Work function, band gap and mean nearest-neighbour distance of single layers

This page collects calculated values of work function, band gap and mean nearest-neighbour distance for 13 single layers. All calculations were carried out in GPAW with revPBE.

```
crystal   work function (eV)  band gap (eV)  mean nearest-neighbour distance (Å)
ReTe2                  3.807            0.0                               2.7109
PtWTe4                 4.086            0.0                               2.7466
C                      4.163            0.0                               1.4281
ReWTe4                 4.251            0.0                               2.7136
NiO                    4.753            0.0                               1.9313
TiTe2                  4.773            0.0                               2.7954
NbTe2                  4.941            0.0                               2.8246
Ga2Te2Se               5.102            0.0                               2.7644
ZrSnTe4                5.234            0.0                               2.9389
TiSe2                  5.259            0.0                               2.5804
In2Te3                 5.341            0.0                               2.9720
NbSe2                  5.447            0.0                               2.6245
NbO2                   6.911            0.0                               2.0865
```

The mean nearest-neighbour distances range from 1.4281 Å for C to 2.9720 Å for In2Te3. Comparing the mean nearest-neighbour distance with the work function across the table reveals no consistent pattern. With mean nearest-neighbour distances of 2.7109 Å and 2.7644 Å, ReTe2 and Ga2Te2Se are nearly alike in this respect, but their work functions, 3.807 eV and 5.102 eV, are clearly apart.